The table lists the calculated electron affinity, surface energy and ionisation energy of 15 films with (010) faces that contain antimony, obtained with PBEsol in the unnamed code.

```
crystal           crystal structure    film  electron affinity (eV)  surface energy (J/m²)  ionisation energy (eV)
NaCdSb(010)                    Pnma  11.8 Å                     3.7                   0.43                    3.90
GaSbP2(010)                    Ima2   9.6 Å                     4.0                   0.39                    4.56
AlIn4Sb2P3(010)                 R3m   6.4 Å                     4.7                   0.60                    5.04
Ga4SbAsP2(010)                   Cm   6.0 Å                     4.9                   0.72                    5.08
AgSbSe(010)                    Pnma   4.3 Å                     4.5                   0.32                    4.96
Ga3InSb2AsP(010)                 Cm  10.5 Å                     4.1                   0.54                    4.79
AlGa4SbAs4(010)                  Cm   6.1 Å                     4.9                   0.71                    4.99
AlIn4Sb5(010)                    Cm   6.9 Å                     4.6                   0.49                    4.68
Bi2Sb2Te5S(010)                  Cm   4.3 Å                     3.5                   0.26                    4.80
In5Sb2AsP2(010)                  Cm   4.4 Å                     3.6                   0.44                    5.08
K2BiSbTe4(010)                 C2/m   4.5 Å                     2.8                   0.22                    4.27
SbPO4(010)                   P2_1/m   7.3 Å                     3.0                   0.16                    6.92
Al2Ga3InSb6(010)                 Cm  19.7 Å                     4.1                   0.60                    4.59
CdSbS2Br(010)                  C2/m   7.8 Å                     4.3                   0.30                    6.12
GaIn4Sb3As2(010)                 Cm   6.7 Å                     4.6                   0.48                    4.72
```

- In general, the surface energy is higher for crystals whose electron affinity is larger.
- CdSbS2Br(010) runs against this tendency: its electron affinity is larger than that of In5Sb2AsP2(010) (4.3 eV vs. 3.6 eV), but its surface energy is lower (0.30 J/m² vs. 0.44 J/m²).
- GaIn4Sb3As2(010) and Al2Ga3InSb6(010) also run counter to the trend, with electron affinity values of 4.6 eV and 4.1 eV but surface energy values of 0.48 J/m² and 0.60 J/m², respectively, i.e., a larger electron affinity but a lower surface energy for GaIn4Sb3As2(010).